# Calculated degree of spin polarisation near the Fermi level, density of states near the Fermi level and net spin moment per atom of crystals with the rock-salt structure

Listed below are the degree of spin polarisation near the Fermi level, density of states near the Fermi level and net spin moment per atom of 6 crystals with the rock-salt structure, as calculated with r2SCAN in GPAW. The calculations were carried out on structures that had already been relaxed with PBE.

```
crystal,degree of spin polarisation (%),DOS within 0.2 eV of the Fermi level (states/eV per atom),net moment per atom (μB)
CrN,74.53,0.372,1.5
FeN,32.77,0.711,1.7
FeSe,73.01,1.432,1.9
MnS,35.17,0.265,2.4
MnSe,27.94,0.182,2.5
MnO,43.80,0.071,2.5
```

The density of states near the Fermi level is highest for FeSe (1.432 states/eV per atom) and lowest for MnO (0.071 states/eV per atom). Crystals with a higher density of states near the Fermi level tend to have a smaller net spin moment per atom. One deviation is seen for FeSe compared with CrN: the density of states near the Fermi level is higher for FeSe (1.432 states/eV per atom) than for CrN (0.372 states/eV per atom), whereas the net spin moment per atom of FeSe (1.9 μB) is larger than that of CrN (1.5 μB). The 3 crystals that contain manganese have a mean density of states near the Fermi level of 0.173 states/eV per atom, compared with 0.838 states/eV per atom for the remaining crystals.